The minimum optical phonon frequency, maximum zone-centre phonon frequency without LO shift, c-axis product of resistivity and mean free path and Drude plasma energy of crystals of space group P-6m2 that contain nitrogen

The table below lists the minimum optical phonon frequency, maximum zone-centre phonon frequency without LO shift, c-axis product of resistivity and mean free path and Drude plasma energy of 16 crystals of space group P-6m2 that contain nitrogen, all calculated with PBEsol in VASP.

| crystal | min. optical phonon at Γ (cm⁻¹) | max. phonon at Γ, no LO shift (cm⁻¹) | c-axis product of resistivity and mean free path (×10⁻¹⁶ Ω m²) | Drude plasma energy (eV) |
|---|---|---|---|---|
| W2MoN3 | 85 | 501 | 6.16 | 7.154 |
| TaWN2 | 129 | 562 | 8.51 | 5.946 |
| TaMoN2 | 159 | 583 | 8.14 | 5.401 |
| Ta2MoN3 | 121 | 601 | 16.06 | 4.006 |
| VWN2 | 212 | 638 | 7.15 | 5.409 |
| NbVN2 | 254 | 647 | 15.46 | 3.167 |
| VMoN2 | 151 | 647 | 110.00 | 4.346 |
| ZrNbN2 | 164 | 650 | 8.10 | 4.281 |
| ZrTaN2 | 144 | 661 | 7.54 | 4.493 |
| TiNb2CN2 | 141 | 673 | 12.40 | 4.227 |
| TaMo2CN2 | 141 | 683 | 13.12 | 4.333 |
| NbMo2CN2 | 174 | 683 | 16.42 | 4.178 |
| TiMo2CN2 | 190 | 691 | 51.45 | 2.822 |
| TaW2CN2 | 123 | 702 | 12.54 | 4.753 |
| NbW2CN2 | 142 | 702 | 12.66 | 4.649 |
| TaVCN | 212 | 751 | 4.63 | 5.201 |

The Drude plasma energy and the c-axis product of resistivity and mean free path tend to move in opposite directions: a higher Drude plasma energy mostly goes with a smaller c-axis product of resistivity and mean free path. The trend does not hold for VMoN2 and NbVN2. Although the Drude plasma energy of VMoN2 is higher (4.346 eV against 3.167 eV), its c-axis product of resistivity and mean free path of 110.00 ×10⁻¹⁶ Ω m² is larger than the 15.46 ×10⁻¹⁶ Ω m² of NbVN2.